For 16 crystals that contain fluorine we calculated minimum direct gaps with G0W0@PBE, using VASP, and collected the results in the table. The geometries were taken from an earlier relaxation with PBEsol. Mean atomic masses are listed for reference. They follow from the formula alone.

```
crystal   structure  mean atomic mass (u)  minimum direct gap (eV)
Cs2BrF       P4/mbm                 91.18                     6.56
BaCdAsF      P4/nmm                 85.92                     1.57
CsRbF2       P4/mmm                 64.09                     8.46
BaF2       fluorite                 58.44                     9.76
Ag2PtF6       P-3m1                 58.31                     4.10
TaO2F        P4/mmm                 57.99                     3.96
CdF2       fluorite                 50.14                     6.19
CsRbSnF6       P3m1                 50.12                     9.44
AlAuF4         Cmmm                 49.99                     3.22
CaCdF4         Cmmm                 38.08                     7.82
CaF2       fluorite                 26.02                    10.90
CaMgF4       P4/mmm                 23.40                    10.02
MgF2         rutile                 20.77                    11.38
MgF2       fluorite                 20.77                    11.00
LiAlF4         Cmmm                 18.32                    12.13
BeF2       fluorite                 15.67                    10.98
```

The largest minimum direct gap in the table belongs to LiAlF4, at 12.13 eV. At the other end is BaCdAsF, with 1.57 eV. Crystals with a larger minimum direct gap mostly have a lower mean atomic mass. An exception appears with CsRbF2 (minimum direct gap 8.46 eV, mean atomic mass 64.09 u) and AlAuF4 (minimum direct gap 3.22 eV, mean atomic mass 49.99 u): the crystal with the larger minimum direct gap, CsRbF2, has the higher mean atomic mass. A mean minimum direct gap of 10.80 eV holds for the 3 crystals that contain magnesium, compared with 7.31 eV for the others. The minimum direct gap shows no steady trend along BeF2 10.98 eV, MgF2 (fluorite) 11.00 eV, CaF2 10.90 eV, although only one element is replaced, down its group.